## Crystals of space group Cm that contain sulfur: volume per atom and formation energy

Below are 15 crystals of space group Cm that contain sulfur with their volume per atom and formation energy. Each value was calculated in MACE with MACE-MPA-0+D3(BJ).

```
crystal        volume per atom (Å³)  formation energy (eV/atom)
In8Se5S3                       29.2                       −0.54
ZrHfSe2S2                      23.0                       −1.52
W2MoSe3S3                      19.0                       −0.79
Bi3Sb3Te6Se2S                  30.7                       −0.27
MgZnCd2S4                      23.0                       −0.92
Mg2ZnCdSe2S2                   19.0                       −0.97
Bi2Sb2Te3S3                    28.8                       −0.26
Cd4HgS5                        25.5                       −0.58
Bi5SbTe2S7                     27.5                       −0.41
TiSn2Se2S4                     21.8                       −0.75
Ga2Se3S2                       23.5                       −0.40
Sb4Te3S3                       27.6                       −0.21
Zr3Hf3SN6O2                    12.6                       −2.07
HfSnSe2S2                      23.4                       −1.00
Zn5CdTeSeS4                    22.1                       −0.71
```

Crystals with a higher formation energy mostly have a larger volume per atom as well. There are exceptions. Compare W2MoSe3S3 and ZrHfSe2S2. W2MoSe3S3 has the higher formation energy, −0.79 eV/atom against −1.52 eV/atom. But its volume per atom is smaller, 19.0 Å³ against 23.0 Å³.

The calculations cannot tell whether each crystal can be made. Some of them are known only from calculations.